Table: formation energy and density of states near the Fermi level of crystals of space group Pmmm that contain carbon

We look at 14 crystals of space group Pmmm that contain carbon. Their formation energy and density of states near the Fermi level were calculated with PBEsol. The code was Quantum ESPRESSO 7.5. These calculations do not show whether all of these crystals can be made. Some exist only on paper.

\begin{tabular}{lrr}
\hline
crystal & formation energy (eV/atom) & DOS within 0.2 eV of the Fermi level (states/eV per atom) \\
\hline
Na6TeC & 0.260 & 0.261 \\
Fe3Co3Pb2C2 & 0.229 & 1.058 \\
Mn3In2Re3C2 & 0.192 & 0.794 \\
Na6SeC & 0.174 & 0.296 \\
Na6CS & 0.153 & 0.303 \\
TiVC2 & 0.028 & 0.544 \\
Mn4Fe4CO & -0.029 & 1.089 \\
Nb4As3C & -0.273 & 0.760 \\
Ta3WC4 & -0.466 & 0.349 \\
Ta3VC4 & -0.613 & 0.386 \\
V4CN3 & -1.040 & 0.737 \\
Nb4CN3 & -1.075 & 0.472 \\
Ti4CN3 & -1.724 & 0.386 \\
Zr4CN3 & -1.740 & 0.313 \\
\hline
\end{tabular}

Knowing the formation energy of a crystal here does not help to guess its density of states near the Fermi level. Group the crystals. 4 of them contain nitrogen, with a mean formation energy of -1.395 eV/atom. The others give a mean of -0.035 eV/atom.